**Calculation results for films with (110) faces, electron affinity, ionisation energy and band gap**

Below are 9 films with (110) faces. For each, the electron affinity, ionisation energy and band gap were calculated. The calculations used PW91 in GPAW. The structures used here come from an earlier relaxation with PBE.

| crystal | crystal structure | film | electron affinity (eV) | ionisation energy (eV) | band gap (eV) |
|---|---|---|---|---|---|
| InP(110) | – | 8 Å, P at the surface | 4.09 | 5.3 | 1.2 |
| ScPO4(110) | I4_1/amd | 4.7 Å | 3.86 | 7.9 | 4.0 |
| GaN(110) | zinc blende | 9.7 Å | 4.33 | 5.9 | 1.5 |
| In2SbP(110) | – | 8 Å, Sb at the surface | 3.71 | 4.3 | 0.6 |
| AlAs(110) | zinc blende | 12.2 Å | 4.32 | 5.4 | 1.0 |
| Zn3SO2(110) | Cmc2_1 | 5.2 Å | 4.36 | 6.3 | 2.0 |
| LiBO2(110) | I-42d | 7.4 Å | 1.13 | 6.5 | 5.4 |
| InSb(110) | zinc blende | 14.1 Å | 3.97 | 4.4 | 0.4 |
| Cs2PbCl6(110) | Fm-3m | 15.3 Å | 5.95 | 7.3 | 1.4 |

The band gap ranges from 0.4 eV for InSb(110) to 5.4 eV for LiBO2(110). Crystals with a larger band gap mostly have a higher ionisation energy as well. Zn3SO2(110) and Cs2PbCl6(110) break the tendency. With 2.0 eV, the band gap of Zn3SO2(110) is larger than the 1.4 eV of Cs2PbCl6(110). Its ionisation energy, 6.3 eV, is lower than the 7.3 eV of Cs2PbCl6(110). The crystals that contain oxygen number 3. They have a mean band gap of 3.8 eV. For the rest it is 1.0 eV.